**Summary of volume per atom, formation energy and shear modulus for crystals that contain sulfur**

For 6 crystals that contain sulfur we calculated the volume per atom, formation energy and shear modulus with MACE-MPA-0+D3(BJ), running MACE, and the results are summarised below. Note on the columns: the mean atomic mass is taken from the formula, not calculated.

```
crystal	volume per atom (Å³)	formation energy (eV/atom)	shear modulus (GPa)	mean atomic mass (u)
In8SeS7 (R3m)	27.5	-0.597	22	76.4
Ga3InS4 (Cm)	23.4	-0.680	23	56.5
In3Sb3SeS8 (Cm)	23.0	-0.511	20	69.7
Ga2SeS4 (C2/m)	22.4	-0.506	15	49.5
TiSn4S10 (P-3m1)	21.5	-0.700	26	56.2
Y2Cu2SeSO2 (Imma)	15.4	-2.090	34	56.0
```

The shear modulus ranges from 15 GPa for Ga2SeS4 to 34 GPa for Y2Cu2SeSO2. There is no exception here: the ranking by shear modulus is the ranking by formation energy turned round.